Calculated defect formation energy, maximum shift of a host atom and outward shift of the neighbours for point defects in crystals that contain arsenic

This table lists the defect formation energy, maximum shift of a host atom and outward shift of the neighbours of 9 point defects in crystals that contain arsenic. We calculate all values with MACE-MPA-0+D3(BJ) in MACE.

| crystal | crystal structure | defect | defect formation energy (eV) | max. shift of a host atom (Å) | mean outward shift of neighbours (Å) |
|---|---|---|---|---|---|
| GaAlAs2 | P-4m2 | Ga-on-As antisite, cell of 32 atoms | 1.8 | 0.04 | 0.03 |
| Ga3In3Sb2As4 | Cm | Ga-on-As antisite (site 4 of 4), cell of 24 atoms | 1.0 | 0.10 | −0.05 |
| Al2In3As5 | R3m | In-on-Al antisite (site 1 of 2), cell of 40 atoms | 0.3 | 0.17 | 0.14 |
| Al2In2SbAs3 | R3m | Al-on-Sb antisite, cell of 32 atoms | 1.1 | 0.23 | −0.15 |
| AlGaInAs3 | Imm2 | Al vacancy, cell of 29 atoms | 2.7 | 0.26 | −0.24 |
| Al4BAs5 | R3m | Al vacancy (site 3 of 4), cell of 39 atoms | 3.4 | 0.36 | −0.31 |
| Al5AsP4 | R3m | Al vacancy (site 2 of 5), cell of 69 atoms | 3.1 | 0.48 | −0.39 |
| Al3In2SbAs4 | R3m | As vacancy (site 3 of 4), cell of 29 atoms | 2.0 | 0.55 | −0.50 |
| Al5GaAs6 | Pmm2 | Al vacancy (site 3 of 3), cell of 23 atoms | 3.6 | 0.77 | 0.17 |

A higher defect formation energy generally goes with a larger maximum shift of a host atom in this table. The tendency does not hold for the Ga-on-As antisite in GaAlAs2 and the In-on-Al antisite in Al2In3As5. Although the Ga-on-As antisite in GaAlAs2 has a higher defect formation energy (1.8 eV, against 0.3 eV for the In-on-Al antisite in Al2In3As5), its maximum shift of a host atom of 0.04 Å is smaller than the 0.17 Å of the In-on-Al antisite in Al2In3As5. The Al vacancy in Al5GaAs6 has the largest maximum shift of a host atom in the table, at 0.77 Å, and the Ga-on-As antisite in GaAlAs2 has the smallest, at 0.04 Å. The data set treats every defect as neutral and takes the pure elements as the source and sink of exchanged atoms.